# Nitrogen-doped crystals that contain oxygen: gap between filled and empty levels and distance to the site's neighbours

The table contains 10 nitrogen-doped crystals that contain oxygen together with their gap between filled and empty levels and distance to the site's neighbours, which were calculated with PBEsol in VASP 6.6.1.

| crystal | crystal structure | defect | gap between filled and empty levels (eV) | mean distance to neighbours (Å) |
|---|---|---|---|---|
| ScAl2GaO6 | Imm2 | N-doped, cell of 40 atoms | 1.2 | 1.986 |
| HfSiSn2O8 | Cmmm | N-doped, cell of 24 atoms | 0.8 | 1.868 |
| Si3GeO8 | C2/m | N-doped, cell of 36 atoms | 0.6 | 1.828 |
| LaScTa2O8 | Cm | N-doped, cell of 24 atoms | 0.6 | 2.035 |
| RbTlO | P4/nmm | N-doped, cell of 24 atoms | 0.4 | 2.031 |
| La2O3 | C2/m | N-doped, −1% biaxial strain in the (11-20) plane, cell of 30 atoms | 0.3 | 2.719 |
| Zr3HfO8 | Pmm2 | N-doped, cell of 24 atoms | 0.2 | 2.080 |
| HfZn2O4 | spinel | N-doped, cell of 28 atoms | 0.0 | 2.042 |
| Ba3Hf2SnO9 | P-3m1 | N-doped, cell of 30 atoms | 0.0 | 2.137 |
| SiBi12O20 | I23 | N-doped, cell of 33 atoms | 0.0 | 2.236 |

I found that a larger gap between filled and empty levels usually went together with a smaller distance to the site's neighbours. This did not hold for N-doped La2O3 and N-doped HfZn2O4. The gap between filled and empty levels of N-doped La2O3 was larger, 0.3 eV against 0.0 eV, yet its distance to the site's neighbours was larger, 2.719 Å against 2.042 Å.